Here we look at 12 crystals of space group P3m1 that contain nitrogen. Their lattice parameter a and density were calculated in GPAW with PBEsol, and the table below shows the results.

\begin{tabular}{lrr}
\hline
crystal & a (Å) & density (g/cm³) \\
\hline
HfTaCN & 3.100 & 14.2 \\
ZrVN2 & 3.079 & 7.0 \\
Al3In3As2N4 & 3.603 & 5.2 \\
HfMoN & 3.130 & 11.8 \\
InB3As2N2 & 3.229 & 5.5 \\
TiRuCN & 2.875 & 7.5 \\
HfNbRuN3 & 3.197 & 11.0 \\
GaInN2 & 3.371 & 6.5 \\
TiMo3C2N2 & 2.869 & 8.1 \\
Ti3Al2MoN2 & 2.970 & 5.2 \\
TaNbN & 3.095 & 12.0 \\
HfRuN2 & 3.139 & 11.3 \\
\hline
\end{tabular}

The lattice parameter a is largest for Al3In3As2N4, at 3.603 Å, and smallest for TiMo3C2N2, at 2.869 Å. If you compare the lattice parameter a with the density, you will not find a consistent pattern in this table. ZrVN2 and TaNbN have nearly equal lattice parameters a, 3.079 Å and 3.095 Å, yet quite different densities, 7.0 g/cm³ and 12.0 g/cm³.